The band gaps of crystals that contain cadmium, as calculated

For 9 crystals that contain cadmium, I calculated the band gaps with WC in FLEUR MaX-R8.1, and the results are in the table below. For the geometries, I used structures relaxed with r2SCAN. Keep in mind that the mean atomic mass comes from the formula, not from the calculations.

| crystal | structure | mean atomic mass (u) | band gap (eV) |
|---|---|---|---|
| HgCdSe2 | P-4m2 | 117.74 | 0.00 |
| LiCdAuSn | F-43m | 108.76 | 0.00 |
| Cd3HgTe2S2 | P3m1 | 107.14 | 0.00 |
| KCdSb | P4/nmm | 91.09 | 0.00 |
| CdAs2 | I4_122 | 87.42 | 0.16 |
| AlCd2CuSe4 | I-4 | 78.90 | 0.36 |
| SrCdSn2P4 | I-4 | 70.17 | 0.21 |
| CdCl2 | Pnnm | 61.10 | 2.49 |
| MgCd2O3 | P-3m1 | 49.52 | 0.60 |

Broadly speaking, a crystal with a higher mean atomic mass has a smaller band gap, but the pattern is not strict. Against this, AlCd2CuSe4 has a higher mean atomic mass than SrCdSn2P4 (78.90 u against 70.17 u), while its band gap is larger: 0.36 eV against 0.21 eV.